Density of states near the Fermi level and distance to the site's neighbours: point defects in crystals that contain tantalum

Each of the 12 point defects in crystals that contain tantalum in this table has its density of states near the Fermi level and distance to the site's neighbours given, calculated with LDA in GPAW 26.7.0.

| crystal | crystal structure | defect | DOS within 0.4 eV of the Fermi level (states/eV per atom) | mean distance to neighbours (Å) |
|---|---|---|---|---|
| Ta | bcc | 6.25% Y | 1.31 | 2.92 |
| TaPbS2 | P6_3/mmc | Bi-doped, cell of 32 atoms | 0.28 | 2.85 |
| Hf3TaSe5S3 | – | 16.7% Cl, sheet | 0.31 | 2.59 |
| TaWMo3P5 | P3m1 | 20% Se | 0.49 | 2.57 |
| Ta5Si3 | I4/mcm | 5% Nb | 0.36 | 2.53 |
| TaNbAsP | Imm2 | 20% Ti | 0.29 | 2.52 |
| TaCo6W | P-6m2 | 16.7% Ni, +0.75% biaxial strain in the (0001) plane | 0.85 | 2.51 |
| TiTa2NbC4 | Cmmm | 25% Ge | 0.40 | 2.46 |
| TaMoC2 | P-6m2 | Nb-doped, cell of 36 atoms | 0.48 | 2.24 |
| TaMoN2 | Pmm2 | 25% O | 0.49 | 2.23 |
| Ta2Mo3C5 | P-6m2 | 20% O | 0.45 | 2.22 |
| Ta5NbN6 | P-62m | 16.7% C | 0.12 | 2.12 |

Sorting by density of states near the Fermi level does not bring the distance to the site's neighbours into any clear order. Split the table: 3 crystals contain niobium. Their mean density of states near the Fermi level is 0.27 states/eV per atom, against 0.56 states/eV per atom for the rest. The density of states near the Fermi level ranges from 0.12 states/eV per atom for Ta5NbN6 with 16.7% C up to 1.31 states/eV per atom for Ta with 6.25% Y.